This section reports the density of states near the Fermi level and surface energy of 12 films that contain carbon. The values were computed at the LDA level using VASP.

\begin{tabular}{lrrrr}
\hline
crystal & crystal structure & film & DOS within 0.2 eV of the Fermi level (states/eV per atom) & surface energy (J/m²) \\
\hline
Ge3C(11-20) & P3m1 & 3.6 Å & 0.17 & 0.542 \\
Ti6C5N(010) & C2/m & 9.0 Å & 0.47 & 4.290 \\
Hf2CN(10-10) & P-3m1 & 8.2 Å & 0.59 & 2.975 \\
TaC(110) & zinc blende & 11.8 Å & 0.40 & 2.607 \\
NbWCN(010) & Cm & 5.8 Å & 0.65 & 3.730 \\
NbSiC2(10-10) & P6\_3mc & 8.3 Å & 0.34 & 1.836 \\
TaNbC2(11-20) & P-6m2 & 5.5 Å & 0.28 & 2.469 \\
Nb2GaC(10-10) & P6\_3/mmc & 8.0 Å & 0.67 & 3.118 \\
Ta2VCN2(010) & Amm2 & 8.9 Å & 0.75 & 3.922 \\
NbW2CN2(11-20) & P-6m2 & 4.3 Å & 0.73 & 3.598 \\
HfC(001) & rock salt & 6.9 Å & 0.17 & 2.150 \\
ZrHfC(100) & Pmn2\_1 & 5.0 Å & 0.77 & 2.808 \\
\hline
\end{tabular}

- Where the surface energy is higher, the density of states near the Fermi level is mostly higher too.
- The tendency does not hold for Ti6C5N(010) and ZrHfC(100). Of the two, Ti6C5N(010) has the higher surface energy, at 4.290 J/m² compared with 2.808 J/m². Its density of states near the Fermi level, however, is lower: 0.47 states/eV per atom compared with 0.77 states/eV per atom.
- The mean density of states near the Fermi level is 0.64 states/eV per atom for the 5 crystals that contain nitrogen. It is 0.40 states/eV per atom for all other crystals in the table.